The table below gives maximum zone-centre phonon frequency without LO shift, lattice parameter a and band gap for 14 crystals with the half-Heusler structure that contain tin, calculated with r2SCAN using the unnamed plane-wave code.

| crystal | max. phonon at Γ, no LO shift (cm⁻¹) | a (Å) | band gap (eV) |
|---|---|---|---|
| NiSnC | 248.8 | 5.527 | 0.000 |
| CuAgSn | 182.0 | 6.124 | 0.000 |
| TiPtSn | 216.9 | 6.188 | 0.979 |
| MnPtSn | 177.2 | 6.207 | 0.000 |
| HfPtSn | 171.4 | 6.345 | 1.051 |
| ScPdSn | 207.8 | 6.371 | 0.000 |
| ZrPtSn | 191.1 | 6.378 | 1.124 |
| ScAuSn | 206.6 | 6.465 | 0.231 |
| ThNiSn | 153.0 | 6.561 | 0.453 |
| YPdSn | 166.4 | 6.614 | 0.000 |
| CePdSn | 142.2 | 6.689 | 0.236 |
| ThPdSn | 137.2 | 6.779 | 0.433 |
| ThPtSn | 141.8 | 6.797 | 0.866 |
| LaPdSn | 132.5 | 6.862 | 0.000 |

The lattice parameter a and the band gap do not follow each other in any clear way here. Averaging the band gap over the 5 crystals that contain platinum gives 0.804 eV. The same average over the other crystals gives 0.150 eV.